Films that contain arsenic: minimum direct gap and ionisation energy

This table covers 13 films that contain arsenic. The minimum direct gap and ionisation energy shown for each were calculated with r2SCAN, with VASP as the code. The geometries come from an earlier relaxation with PBEsol.

| crystal | crystal structure | film | minimum direct gap (eV) | ionisation energy (eV) |
|---|---|---|---|---|
| As2Te2S(010) | Cm | 3.9 Å | 1.53 | 5.5 |
| B2SbAs(11-20) | R3m | 3.5 Å | 1.69 | 5.3 |
| AlIn4As5(100) | I-4m2 | 6.4 Å | 1.00 | 5.1 |
| InAs(110) | zinc blende | 12.9 Å | 0.91 | 5.1 |
| In5SbAs4(100) | I-4m2 | 8.8 Å | 1.00 | 4.9 |
| ZnNiAs2Te2(100) | Pmn2_1 | 4.3 Å | 0.80 | 5.1 |
| Ga2SbAs(11-20) | R3m | 6.3 Å | 0.53 | 4.9 |
| GaAs(110) | zinc blende | 10.1 Å | 1.42 | 5.2 |
| Al5As4P(100) | I-4 | 17.8 Å | 0.79 | 4.9 |
| Al5As3P2(100) | Imm2 | 7.9 Å | 1.61 | 5.8 |
| GaIn4Sb3As2(11-20) | R3m | 4.4 Å | 1.71 | 5.1 |
| Cd2AsCl(11-20) | P3m1 | 4.4 Å | 2.42 | 5.7 |
| AlAs(11-20) | wurtzite | 12.0 Å | 1.94 | 5.7 |

For the minimum direct gap, the range runs from 0.53 eV for Ga2SbAs(11-20) up to 2.42 eV for Cd2AsCl(11-20). Broadly speaking, the crystals whose minimum direct gap is larger are also the ones whose ionisation energy is higher. For GaIn4Sb3As2(11-20) against As2Te2S(010) it works the other way: the larger minimum direct gap belongs to GaIn4Sb3As2(11-20) (1.71 eV against 1.53 eV), but the ionisation energy of GaIn4Sb3As2(11-20) is lower (5.1 eV against 5.5 eV).